Here are 19 crystals of space group P31m. The columns show volume per atom, band gap and density. These are calculated values. The method is PBE, and the program is the unnamed code. The atomic mass values are not results of the calculations. They follow from the composition in the formula.

\begin{tabular}{lrrrr}
\hline
crystal & volume per atom (Å³) & band gap (eV) & density (g/cm³) & mean atomic mass (u) \\
\hline
Be5Te & 13.56 & 0.0 & 3.52 & 28.8 \\
Zn4O & 19.50 & 0.0 & 4.73 & 55.5 \\
Be6S & 11.23 & 0.0 & 1.82 & 12.3 \\
AlGa5As6 & 23.66 & 0.4 & 4.83 & 68.8 \\
Nb2PdSe5 & 36.25 & 0.7 & 3.93 & 85.9 \\
Al3BiO3 & 22.72 & 0.8 & 3.53 & 48.3 \\
AlB2P3 & 14.62 & 1.0 & 2.68 & 23.6 \\
Zn5CdSe6 & 24.51 & 1.0 & 5.16 & 76.1 \\
Al5BAs6 & 21.67 & 1.2 & 3.80 & 49.6 \\
Al5InAs6 & 24.36 & 1.4 & 3.97 & 58.3 \\
Al5GaAs6 & 23.53 & 1.4 & 3.85 & 54.5 \\
Zn5BeSe6 & 22.41 & 1.6 & 5.00 & 67.5 \\
Al5GaP6 & 20.89 & 1.7 & 2.59 & 32.5 \\
Zn5CdS6 & 21.05 & 1.8 & 4.15 & 52.6 \\
Zn2BeSe3 & 21.34 & 1.9 & 4.88 & 62.8 \\
MgZn5S6 & 20.66 & 2.2 & 3.64 & 45.3 \\
SbP3 & 43.80 & 2.3 & 2.04 & 53.7 \\
Mg5ZnS6 & 22.61 & 3.1 & 2.32 & 31.6 \\
YAl5N6 & 11.69 & 3.3 & 3.65 & 25.7 \\
\hline
\end{tabular}

The band gap and the mean atomic mass show no clear relation in this table. Band gaps from PBE are usually smaller than measured ones.